Runs with WC in SIESTA give the volume per atom and band gap of 7 crystals that contain germanium shown below.

```
crystal    structure  volume per atom (Å³)  band gap (eV)
Ge2SnN4          R3m                  11.4            0.6
ZnCdGe2O6         R3                  10.7            1.7
Mg2SiGeO6       C2/m                   8.8            3.2
NaGe2      CdI2 type                  23.8            0.0
Si2Ge3Sn       I-4m2                  23.9            0.2
Si3Ge           P3m1                  21.0            0.4
HgGeO3           R32                  11.8            0.0
```

Across the table, volumes per atom and band gaps mostly move in opposite directions. Not every pair follows the rule. The volume per atom of Si2Ge3Sn is larger than that of HgGeO3, 23.9 Å³ against 11.8 Å³, yet its band gap, 0.2 eV, is larger than that of HgGeO3, 0.0 eV. Crystals that contain oxygen (3 in the table) average 1.6 eV in band gap, against 0.3 eV for the others. Calculations with WC usually give band gaps smaller than experiment.